## Calculated band gaps of crystals that contain aluminium

Here the calculated band gaps are shown for 10 crystals that contain aluminium. The values come from PBEsol calculations carried out in GPAW. Before these calculations, the structures had been relaxed with a different method, PBE. The mean atomic mass is taken from the formula of each crystal and does not come from the calculations.

```json
[
  {"crystal": "AlGaO3", "structure": "R32", "mean atomic mass (u)": 28.9, "band gap (eV)": 3.7},
  {"crystal": "Al2SbP", "structure": "R3m", "mean atomic mass (u)": 51.7, "band gap (eV)": 0.3},
  {"crystal": "AlGaBi2", "structure": "P-4m2", "mean atomic mass (u)": 128.7, "band gap (eV)": 0.0},
  {"crystal": "Ti4Al7Rh", "structure": "Pmmm", "mean atomic mass (u)": 40.3, "band gap (eV)": 0.0},
  {"crystal": "Sc2AlN3", "structure": "Immm", "mean atomic mass (u)": 26.5, "band gap (eV)": 0.4},
  {"crystal": "AlInSbP", "structure": "P3m1", "mean atomic mass (u)": 73.6, "band gap (eV)": 0.0},
  {"crystal": "Y3AlN4", "structure": "P-43m", "mean atomic mass (u)": 43.7, "band gap (eV)": 0.6},
  {"crystal": "Al4Co2WMo", "structure": "Pmm2", "mean atomic mass (u)": 63.2, "band gap (eV)": 0.0},
  {"crystal": "AlPd", "structure": "P2_13", "mean atomic mass (u)": 66.7, "band gap (eV)": 0.0},
  {"crystal": "Al2SbAs", "structure": "P3m1", "mean atomic mass (u)": 62.7, "band gap (eV)": 0.2}
]
```

As a general tendency, the mean atomic mass and the band gap move in opposite directions: crystals whose mean atomic mass is higher usually have a smaller band gap. One exception is Al2SbAs compared with Ti4Al7Rh: its mean atomic mass is higher, 62.7 u against 40.3 u, but its band gap of 0.2 eV is larger than the 0.0 eV of Ti4Al7Rh.